# Computed volume per atom and band gap of crystals that contain sulfur

For 6 crystals that contain sulfur, the table reports volume per atom and band gap. All entries come from revTPSS calculations run in VASP 6.6.1.

```json
[
  {"crystal": "NiS", "structure": "rock salt", "volume per atom (Å³)": 12.86, "band gap (eV)": 0.00},
  {"crystal": "TiS", "structure": "WC type", "volume per atom (Å³)": 14.67, "band gap (eV)": 0.00},
  {"crystal": "PtS", "structure": "P4_2/mmc", "volume per atom (Å³)": 18.56, "band gap (eV)": 0.54},
  {"crystal": "Mg2SeS", "structure": "R-3m", "volume per atom (Å³)": 19.10, "band gap (eV)": 2.24},
  {"crystal": "MgS", "structure": "rock salt", "volume per atom (Å³)": 17.69, "band gap (eV)": 3.04},
  {"crystal": "Mg2SO", "structure": "P4/mmm", "volume per atom (Å³)": 13.98, "band gap (eV)": 3.26}
]
```

Among all entries, Mg2SeS shows the largest volume per atom (19.10 Å³) and NiS the smallest (12.86 Å³). In this set, knowing the band gap of a crystal says little about its volume per atom.